Computed density of states near the Fermi level, change in volume per atom and distance to the site's neighbours of point defects in crystals that contain indium

The density of states near the Fermi level, change in volume per atom and distance to the site's neighbours of 6 point defects in crystals that contain indium, calculated at the HSE12s level with the unnamed plane-wave code, are listed in the table.

| crystal | crystal structure | defect | DOS within 0.4 eV of the Fermi level (states/eV per atom) | change in volume (%) | mean distance to neighbours (Å) |
|---|---|---|---|---|---|
| Ti3In | P6_3/mmc | Ga-doped, cell of 24 atoms | 0.7 | -1.51 | 2.8680 |
| InRh | CsCl type | 12.5% Ni | 0.4 | -0.69 | 2.7303 |
| Ti2InN | P6_3/mmc | Sn-doped, cell of 32 atoms | 0.4 | -0.13 | 2.9927 |
| Hf4InN3 | P6_3/mmc | C-doped, cell of 48 atoms | 0.2 | 0.34 | 2.2356 |
| InTe | rock salt | Bi-doped, cell of 32 atoms | 0.4 | 1.22 | 3.1432 |
| InNi | CsCl type | 25% Co | 0.2 | 3.12 | 2.7185 |

The changes in volume per atom range from -1.51 % for Ga-doped Ti3In to 3.12 % for InNi with 25% Co. A higher density of states near the Fermi level is generally accompanied by a smaller change in volume per atom, although the trend is not strict. One counterexample is found in Bi-doped InTe, whose density of states near the Fermi level is higher than that of C-doped Hf4InN3 (0.4 states/eV per atom against 0.2 states/eV per atom) while its change in volume per atom is larger (1.22 % against 0.34 %).